Using VASP and rev-vdW-DF2, I worked out the density and mean nearest-neighbour distance of 13 crystals of space group Imm2. The results are gathered in the table. I include the mean atomic mass for reference. It depends only on the formula.

| crystal | mean atomic mass (u) | density (g/cm³) | mean nearest-neighbour distance (Å) |
|---|---|---|---|
| AlB3P4 | 22.9 | 2.31 | 1.93 |
| AlGaB2P4 | 30.3 | 2.50 | 2.10 |
| ScB3N4 | 16.7 | 2.66 | 1.52 |
| Si3GeC2 | 30.2 | 3.78 | 1.99 |
| TaNb3S8 | 59.7 | 5.24 | 2.47 |
| Mo2Se3S | 76.8 | 6.43 | 2.49 |
| TaNb3Se8 | 91.0 | 6.82 | 2.60 |
| W3MoS8 | 75.3 | 6.96 | 2.41 |
| Mo2TeSe3 | 92.7 | 7.08 | 2.57 |
| Ta3MoSe8 | 105.9 | 8.09 | 2.58 |
| TaW3Se8 | 113.7 | 9.04 | 2.55 |
| WTeSe | 130.1 | 9.27 | 2.61 |
| Ta2AsP | 116.9 | 11.70 | 2.55 |

If I sort the table by mean nearest-neighbour distance, WTeSe comes out on top at 2.61 Å and ScB3N4 at the bottom at 1.52 Å. The mean atomic mass and the mean nearest-neighbour distance largely move in step: the higher the one, the larger the other, as a rule. The rule does not hold for Ta2AsP compared with TaNb3Se8. Its mean atomic mass is higher (116.9 u versus 91.0 u), but its mean nearest-neighbour distance is smaller (2.55 Å versus 2.60 Å).